For 16 crystals of space group P-3m1, the mean nearest-neighbour distance, elastic constant C12 and formation energy given below were calculated with PBE+D3(BJ) using GPAW.

```
crystal   mean nearest-neighbour distance (Å)  C12 (GPa)  formation energy (eV/atom)
ZrSnS4                                  2.566      30.55                       -1.12
Ge2P2Te                                 2.440      54.45                        0.10
GeSnSe4                                 2.665      35.60                       -0.25
GaInTeSe                                2.633      18.74                       -0.35
PtSeS                                   2.452      63.28                       -0.40
In2SeS                                  2.592      23.34                       -0.54
ZrHfS4                                  2.548      26.82                       -1.70
TiSnS4                                  2.497      32.49                       -0.95
HfSnSe4                                 2.695      26.10                       -0.85
GaInSe2                                 2.570      22.58                       -0.50
HfSnS4                                  2.560      30.28                       -1.13
PtSn2S6                                 2.517      42.23                       -0.51
GaInSeS                                 2.512      24.46                       -0.55
ZrHfSe4                                 2.676      23.55                       -1.34
ZrTiSe4                                 2.615      22.17                       -1.22
GeSeS                                   2.493      49.39                       -0.26
```

Among the crystals listed, PtSeS has the highest elastic constant C12, at 63.28 GPa, and GaInTeSe the lowest elastic constant C12, at 18.74 GPa. Where the mean nearest-neighbour distance is larger, the elastic constant C12 is usually lower.

One departure from the trend concerns GeSnSe4 and GaInSeS. The mean nearest-neighbour distance is 2.665 Å for GeSnSe4 and 2.512 Å for GaInSeS, while the elastic constant C12 is 35.60 GPa and 24.46 GPa respectively, so the elastic constant C12 of GeSnSe4 is higher. The tendency is also broken by HfSnSe4 and GaInSe2, since the larger mean nearest-neighbour distance belongs to HfSnSe4 (2.695 Å, against 2.570 Å for GaInSe2) while HfSnSe4 has the higher elastic constant C12 (26.10 GPa, against 22.58 GPa). The mean elastic constant C12 is 46.48 GPa for the 3 crystals that contain germanium and 29.74 GPa for all other crystals in the table. In the series TiSnS4 32.49 GPa, ZrSnS4 30.55 GPa, HfSnS4 30.28 GPa, where one element moves down its group of the periodic table, the elastic constant C12 falls at each step.